## Computed elastic constant C33 and effective hole mass of crystals that contain titanium

The following table reports calculated values of the elastic constant C33 and effective hole mass for 6 crystals that contain titanium, obtained at the PBE level in GPAW 26.7.0.

```
crystal             C33 (GPa)  hole mass (mₑ)
MgTiSe3 (R-3)              94            0.31
TiTl2As2S6 (P-3)           28            0.51
PbTiO3 (P4mm)              45            0.59
Ti3Pt3SiGe2 (P3m1)        266            0.69
TiSiC2 (R3m)              359            1.42
TiO2 (rutile)             473            3.38
```

In most of these crystals a larger effective hole mass is matched by a higher elastic constant C33, although this holds as a tendency rather than a rule. A counterexample is provided by TiTl2As2S6, whose effective hole mass is larger than that of MgTiSe3 (0.51 mₑ against 0.31 mₑ) while its elastic constant C33 is lower (28 GPa against 94 GPa). At one end of the range of elastic constants C33 stands TiO2 with 473 GPa, at the other TiTl2As2S6 with 28 GPa.